**Maximum gap near the Fermi level and change in volume per atom of point defects in crystals that contain zinc: calculated values**

The table lists the maximum gap near the Fermi level and change in volume per atom of 9 point defects in crystals that contain zinc, which I calculated with LDA in CP2K.

```
crystal      crystal structure                                            defect  max. gap near the Fermi level (eV)  change in volume (%)
Mg6ZnCdO8                 P2/m                                           6.25% F                                2.23                   2.8
ZnS                zinc blende                                           3.7% Br                                1.96                   1.9
ZnAl2S4                    I-4                                            25% Ge                                1.39                   2.2
ZnTe                  wurtzite                        Mg-doped, cell of 36 atoms                                1.39                   1.1
MgZn5O6                     R3                                          8.33% Cl                                0.98                   5.9
ZnIn2Se4                   I-4  25% Cd, +0.75% biaxial strain in the (001) plane                                0.85                  -1.6
Zn5CdTeSe5                  Cm                                            10% Cu                                0.78                  -1.1
Zn3HgS4                     Pm   16.7% Al, +2% biaxial strain in the (010) plane                                0.59                   0.7
MgZn3Hg2Te6                 Cm                                          16.7% As                                0.24                  -4.1
```

The largest change in volume per atom I found is that of MgZn5O6 with 8.33% Cl (5.9 %). The smallest change in volume per atom is that of MgZn3Hg2Te6 with 16.7% As (-4.1 %). Broadly, the maximum gap near the Fermi level rises with the change in volume per atom across the table, though not in every case. An exception to this tendency: MgZn5O6 with 8.33% Cl has a change in volume per atom of 5.9 %, above the 1.9 % of ZnS with 3.7% Br, but its maximum gap near the Fermi level (0.98 eV) is smaller than that of ZnS with 3.7% Br (1.96 eV). The mean change in volume per atom is -1.4 % for the 3 crystals that contain tellurium and 2.0 % for the remaining ones.